# Calculated longitudinal speed of sound, density, volume per atom and bulk modulus for crystals of three elements

We ran SevenNet-0 calculations in SevenNet 0.13.0 on 14 crystals of three elements, and the table shows the resulting longitudinal speed of sound, density, volume per atom and bulk modulus.

```
crystal      structure  longitudinal speed of sound (km/s)  density (g/cm³)  volume per atom (Å³)  bulk modulus (GPa)
CrHO2             Pnma                               7.495            4.110                 8.587               147.0
VCrB2               Cm                               8.480            5.916                 8.740               289.5
ZnCuO2          P4/mmm                               5.671            6.785                 9.846               189.7
Hf2SiN4             Cc                               5.557            8.859                11.812               168.9
NbNi6Mo          P-6m2                               5.540            9.289                12.089               209.9
Zr2SiN4             Cc                               6.855            5.145                12.290               150.4
V5CrSi2          P-4m2                               6.816            5.904                12.757               198.8
WMoO6             P2_1                               4.550            5.394                14.460                51.0
Ge2SnO6             C2                               3.467            4.262                15.583                29.1
TiTa2Al9          C2/m                               5.250            5.660                15.956               121.2
Nb5VNi2          P-4m2                               5.339            8.222                15.978               180.8
TiFeSb    half-Heusler                               5.199            7.252                17.209               130.8
Li2GeS3             Cc                               4.226            2.407                21.004                26.8
LaPbO           P4/nmm                               2.994            7.928                25.280                51.0
```

The highest longitudinal speed of sound in the table belongs to VCrB2 (8.480 km/s), and the lowest to LaPbO (2.994 km/s). There is a general tendency for the volume per atom to be smaller in crystals whose longitudinal speed of sound is higher, with some exceptions. One exception to this is Nb5VNi2, which has a higher longitudinal speed of sound than WMoO6 (5.339 km/s against 4.550 km/s), yet its volume per atom of 15.978 Å³ is larger than the 14.460 Å³ of WMoO6.